## Crystals that contain iron compared by volume per atom and density

Below are 7 crystals that contain iron with their volume per atom and density, all computed with PBEsol using VASP.

```
crystal           volume per atom (Å³)  density (g/cm³)
Mn2Fe3 (Fmmm)                   10.684             8.62
FeNi (P4/nmm)                   10.716             8.87
Fe2CoNi (P2/m)                  10.762             8.85
Fe3TeO6 (R3)                    10.844             5.99
ZrFeO3 (R-3)                    11.479             5.64
FeCoAs2 (Pmn2_1)                12.814             8.57
CaFe2AsP (I4mm)                 14.831             5.77
```

Sorting by density roughly reverses the order by volume per atom, with smaller volumes per atom mostly among crystals of higher density. Not every pair fits. Although the density of FeNi is higher than that of Mn2Fe3 (8.87 g/cm³, 8.62 g/cm³), its volume per atom, 10.716 Å³, is larger than the 10.684 Å³ of Mn2Fe3. Of all entries, FeNi reaches the highest density, 8.87 g/cm³, while ZrFeO3 has the lowest density, 5.64 g/cm³.